## Crystals of two elements: band gaps

The following 12 crystals of two elements were calculated with HSE06@PBE in GPAW, and the table reports their band gaps. Structural relaxation was carried out beforehand with PBEsol, and the resulting structures were used without further change. The mean atomic mass given in the table is derived from the composition alone.

```
crystal	structure	band gap (eV)	mean atomic mass (u)
Si5Ge	Pm	1.0	35.5
NaP3	R-3m	1.2	29.0
Ag2S	Pn-3m	2.8	82.6
ZrO2	P4_2/mnm	5.6	41.1
MgS	rock salt	3.9	28.2
SiC3	Imm2	1.3	16.0
CdP4	P2_1/c	0.8	47.3
CaCl2	rutile	7.1	37.0
K2Te	antifluorite	2.9	68.6
ZrO2	P2_1/c	5.6	41.1
CaH2	rutile	4.0	14.0
RbI	rock salt	4.8	106.2
```

The mean atomic mass and the band gap appear to be unrelated for the crystals considered here.